Computed Debye temperature, elastic constant C12 and formation energy, crystals of two elements

Given: the Debye temperature, elastic constant C12 and formation energy of 15 crystals of two elements, as calculated with LDA in SIESTA 5.4.2.

```
crystal,elastic Debye temperature (K),C12 (GPa),formation energy (eV/atom)
Si5Sn3 (P-43m),368.0,50,0.1361
SrSi2 (R-3m),398.5,48,-0.4644
CoGe (P2_13),465.8,139,-0.2919
HfN (NiAs type),523.4,162,-2.3882
TiZn3 (Cu3Au type),394.6,112,-0.2166
ZrRu (CsCl type),398.5,133,-0.6625
WO3 (P6/mmm),579.5,93,-2.5128
WO3 (ReO3 type),607.0,46,-2.5182
Ru2P (antifluorite),361.7,184,-0.3205
CaLi2 (cubic Laves),297.7,13,-0.0216
ZnO (rock salt),572.5,165,-1.7521
In2Au (antifluorite),176.8,74,-0.2277
Ga2Pd (antifluorite),200.7,106,-0.4131
Ni3Sn (Cu3Au type),446.9,169,-0.1752
HfZn3 (Cu3Au type),327.0,114,-0.2069
```

Of these, Si5Sn3 has the highest formation energy (0.1361 eV/atom) and WO3 (ReO3 type) the lowest formation energy (-2.5182 eV/atom). As a tendency, the Debye temperature is lower where the formation energy is higher. Compare Ni3Sn and Ga2Pd: Ni3Sn has the higher formation energy (-0.1752 eV/atom, -0.4131 eV/atom), but the higher Debye temperature (446.9 K, 200.7 K). For the 3 crystals that contain oxygen, the mean formation energy is -2.2610 eV/atom. For the rest it is -0.4377 eV/atom.